Results for crystals that contain sulfur: effective hole mass, effective electron mass, band gap and volume per atom

The effective hole mass, effective electron mass, band gap and volume per atom in the following table are calculated values. They were obtained with PBEsol in VASP for 9 crystals that contain sulfur.

| crystal | hole mass (mₑ) | electron mass (mₑ) | band gap (eV) | volume per atom (Å³) |
|---|---|---|---|---|
| Cd2TeS (P-4m2) | 0.150 | 0.06 | 0.43 | 29.3 |
| Zn2Cd2TeSeS2 (Fmm2) | 0.214 | 0.09 | 0.70 | 24.8 |
| Ba4Zr3HfS12 (P-1) | 0.342 | 0.28 | 0.96 | 24.2 |
| Mg2Zn2Te2SeS (Pm) | 0.393 | 0.15 | 1.09 | 26.3 |
| MgCdSeS (Cm) | 0.425 | 0.15 | 1.50 | 25.4 |
| NbSbS4 (I-4) | 0.506 | 0.88 | 0.53 | 27.7 |
| Zn5PbSe3S3 (Cm) | 0.640 | 0.20 | 0.88 | 22.8 |
| PbPS3 (P2_1/c) | 0.909 | 0.55 | 2.10 | 22.7 |
| InAg6AuS4 (R-3) | 1.485 | 0.37 | 0.53 | 19.5 |

In most cases, the crystals whose volume per atom is larger are those whose effective hole mass is smaller. One exception is NbSbS4, whose volume per atom of 27.7 Å³ is larger than the 24.8 Å³ of Zn2Cd2TeSeS2, whilst its effective hole mass, 0.506 mₑ, is larger than 0.214 mₑ. The tendency is broken once more by MgCdSeS and Ba4Zr3HfS12. Although the volume per atom of MgCdSeS is larger (25.4 Å³ against 24.2 Å³), the effective hole mass of MgCdSeS is larger, with 0.425 mₑ against 0.342 mₑ. Of all crystals in the table, Cd2TeS has the largest volume per atom (29.3 Å³), and InAg6AuS4 has the smallest volume per atom (19.5 Å³). Measured band gaps are usually larger than those calculated with PBEsol.